Table of mean nearest-neighbour distance, density and formation energy for crystals that contain antimony

I ran optB88-vdW calculations in SIESTA 5.4.2 for 17 crystals that contain antimony. The table gives their mean nearest-neighbour distance, density and formation energy. The mean atomic mass column comes straight from the formula, not from any calculation.

```
crystal             mean atomic mass (u)  mean nearest-neighbour distance (Å)  density (g/cm³)  formation energy (eV/atom)
Al4SbN3 (Cm)                          34                               1.9958             3.68                     -0.9260
Al5InSbN5 (P3m1)                      37                               2.0062             4.26                     -1.1410
Sb2O3 (Pccn)                          58                               2.0814             5.79                     -1.4307
Sc5InSbN5 (P3m1)                      44                               2.1675             4.36                     -1.5648
In4SbN3 (P3m1)                        78                               2.2880             6.18                     -0.0130
AlGa2SbAs2 (I-4m2)                    73                               2.5478             4.64                     -0.3504
Al2GaSb2As (P3m1)                     74                               2.6039             4.28                     -0.2802
AlIn5Sb2As4 (Pmm2)                    95                               2.6538             5.12                     -0.2242
In4SbAs2P (P3m1)                      95                               2.6850             5.13                     -0.1653
GeSb2S4 (R3m)                         63                               2.7076             4.35                     -0.4162
GaSbTeSe2 (Cm)                        95                               2.7845             5.72                     -0.2913
Ba3SbN (P6_3/mmc)                    110                               2.9125             5.47                     -1.2094
InSb (Cmcm)                          118                               3.0238             6.47                     -0.0186
Ge2BiSb3Te8 (C222)                   124                               3.0402             6.17                     -0.0026
GeSb4Te7 (P-3m1)                     121                               3.0692             6.15                     -0.1401
Sb4Te5Se (R-3m)                      120                               3.0768             6.00                     -0.1736
InSb (P4/mmm)                        118                               3.4005             6.71                      0.0871
```

Crystals with a higher mean atomic mass mostly have a higher formation energy as well. It is a tendency, not a strict rule. Ba3SbN is one case that doesn't fit. Its mean atomic mass of 110 u is higher than the 74 u of Al2GaSb2As. Its formation energy of -1.2094 eV/atom is lower than the -0.2802 eV/atom of Al2GaSb2As.